So far I have finished 11 crystals of three elements. The table shows their band gap, mean nearest-neighbour distance and density, all calculated with r2SCAN+D3(BJ) in VASP 6.6.1.

```
crystal          structure  band gap (eV)  mean nearest-neighbour distance (Å)  density (g/cm³)
AlB2N3              Cmc2_1           5.51                                1.627            3.513
Mg3TeSe2            Cmc2_1           3.25                                2.597            3.544
K2GeF6               P-3m1           7.10                                2.029            3.575
Zr3SnS8                 Cm           0.41                                2.558            3.896
CuSiO3                Pmma           1.32                                1.685            4.136
Ga2SeS                P3m1           1.67                                2.391            4.527
CsPbI3    cubic perovskite           1.65                                3.408            4.800
In4SeS3                 P1           1.53                                2.569            5.359
Bi3SbS8                 Cm           1.36                                2.405            5.813
Mo2Te3Se                Pm           0.00                                2.663            7.371
W2SeS3                  Pm           1.15                                2.423            8.057
```

The density ranges from 3.513 g/cm³ for AlB2N3 to 8.057 g/cm³ for W2SeS3. On the whole, a lower density is mostly found in the crystals whose band gap is larger. The trend fails for In4SeS3 and Zr3SnS8. In4SeS3 leads in band gap, 1.53 eV to 0.41 eV, and yet its density of 5.359 g/cm³ is higher than the 3.896 g/cm³ of Zr3SnS8. The same kind of exception appears for CsPbI3 and CuSiO3. With 1.65 eV, the band gap of CsPbI3 is larger than the 1.32 eV of CuSiO3, yet the density of CsPbI3, 4.800 g/cm³, is higher than that of CuSiO3, 4.136 g/cm³. I split the table: the mean density is 5.772 g/cm³ for the 5 crystals that contain selenium and 4.289 g/cm³ for the remaining ones.